**A computational survey of minimum direct gap, volume per atom and density in crystals that contain carbon**

For 12 crystals that contain carbon, the minimum direct gap, volume per atom and density were determined by calculation. The method was revTPSS and the code was VASP. The mean atomic mass listed in the table is obtained from the composition alone and not from the calculations.

| crystal | structure | minimum direct gap (eV) | volume per atom (Å³) | mean atomic mass (u) | density (g/cm³) |
|---|---|---|---|---|---|
| MgCN2 | R-3m | 4.7 | 10.98 | 16 | 2.4 |
| SiC | zinc blende | 4.4 | 10.34 | 20 | 3.2 |
| SiC | R3m | 3.1 | 10.33 | 20 | 3.2 |
| Si2GeC3 | P3m1 | 2.9 | 10.80 | 27 | 4.2 |
| CdCN2 | R-3m | 2.4 | 13.46 | 38 | 4.7 |
| Si3PbC4 | P3m1 | 1.0 | 12.11 | 42 | 5.8 |
| LaCN2Cl | P2_1/m | 3.7 | 15.94 | 43 | 4.5 |
| Ga2CS | P3m1 | 1.4 | 16.07 | 46 | 4.7 |
| Si2PbC3 | P3m1 | 1.0 | 12.76 | 50 | 6.5 |
| SnC | wurtzite | 0.7 | 16.18 | 65 | 6.7 |
| SnC | P6_3mc | 0.6 | 16.20 | 65 | 6.7 |
| SnC | zinc blende | 0.5 | 16.22 | 65 | 6.7 |

A higher density is, for the most part, accompanied by a smaller minimum direct gap. One exception is LaCN2Cl relative to SiC (R3m). The density is 4.5 g/cm³ for LaCN2Cl and 3.2 g/cm³ for SiC (R3m), but the minimum direct gap of LaCN2Cl, 3.7 eV, is larger than the 3.1 eV of SiC (R3m). Averaged over the 3 crystals that contain tin, the density is 6.7 g/cm³. For the other crystals the mean is 4.4 g/cm³.